### Electron affinity, band gap and ionisation energy across films with (10-11) faces

The 8 films with (10-11) faces in the table below are compared by their electron affinity, band gap and ionisation energy. Every entry is a calculated value, obtained with PBE0@PBE as implemented in GPAW 26.7.0. Before these calculations, the structures were relaxed with a different method, PBE.

```
crystal         crystal structure             film  electron affinity (eV)  band gap (eV)  ionisation energy (eV)
ZnSnO3(10-11)                 R-3            8.9 Å                     5.2           3.48                     8.6
NaSbO3(10-11)                 R-3            4.5 Å                     3.4           4.78                     8.1
Li2SnN2(10-11)              P-3m1            7.6 Å                     2.2           2.64                     4.9
MgSiO3(10-11)                 R-3            7.9 Å                     1.7           5.56                     7.3
C(10-11)                 P6_3/mmc  8.7 Å, H-capped                     0.4           3.80                     4.2
In2O3(10-11)                 R-3c            9.2 Å                     5.5           2.94                     8.4
Li2HfN2(10-11)              P-3m1            7.5 Å                     1.7           2.77                     4.5
In2S3(10-11)                 R-3c            8.2 Å                     4.9           2.86                     7.7
```

There is a general tendency for the ionisation energy to be higher where the electron affinity is larger. The trend fails for Li2SnN2(10-11) against MgSiO3(10-11): Li2SnN2(10-11) leads in electron affinity (2.2 eV against 1.7 eV), but its ionisation energy is lower (4.9 eV against 7.3 eV).